## Calculated volumes per atom for a set of crystals of three elements

For 14 crystals of three elements, the volumes per atom given below were computed with Quantum ESPRESSO 7.5 at the PBE level. Values of the mean atomic mass follow from the formula of each crystal and are not calculation results.

| crystal | mean atomic mass (u) | volume per atom (Å³) |
|---|---|---|
| Cs3Rb2Cl5 (P4/mmm) | 75 | 35.10 |
| Zr5C2N3 (R-3m) | 52 | 12.51 |
| Nb2VN3 (P-62m) | 46 | 10.05 |
| TaNbP2 (Cm) | 84 | 15.95 |
| CsSnI3 (P4/mbm) | 126 | 48.93 |
| Ba3BiN (Pm-3m) | 127 | 34.68 |
| CdZnS2 (P6_3mc) | 60 | 23.05 |
| Ti4CN3 (P4/mmm) | 31 | 9.72 |
| Zn5Se2S3 (R3m) | 58 | 21.44 |
| Y3ZrB8 (P6/mmm) | 37 | 11.60 |
| In3SbAs2 (I-4m2) | 103 | 31.92 |
| Y4Sb2Te3 (P-43m) | 109 | 40.97 |
| Al3BN4 (Cm) | 18 | 9.49 |
| Al2AsP (P4/mmm) | 40 | 17.50 |

With some exceptions, the crystals with a larger volume per atom also show a higher mean atomic mass. This tendency is not without exceptions. Although Cs3Rb2Cl5 has the larger volume per atom (35.10 Å³ against 31.92 Å³ for In3SbAs2), its mean atomic mass of 75 u is lower than that of In3SbAs2, 103 u.

The mean volume per atom is 15.29 Å³ for the 5 crystals that contain nitrogen and 27.38 Å³ for all others. The volume per atom ranges from 9.49 Å³ for Al3BN4 to 48.93 Å³ for CsSnI3. The volume per atom of Cs3Rb2Cl5 (35.10 Å³) is close to that of Ba3BiN (34.68 Å³), whereas their mean atomic mass values, 75 u and 127 u, are distinctly different.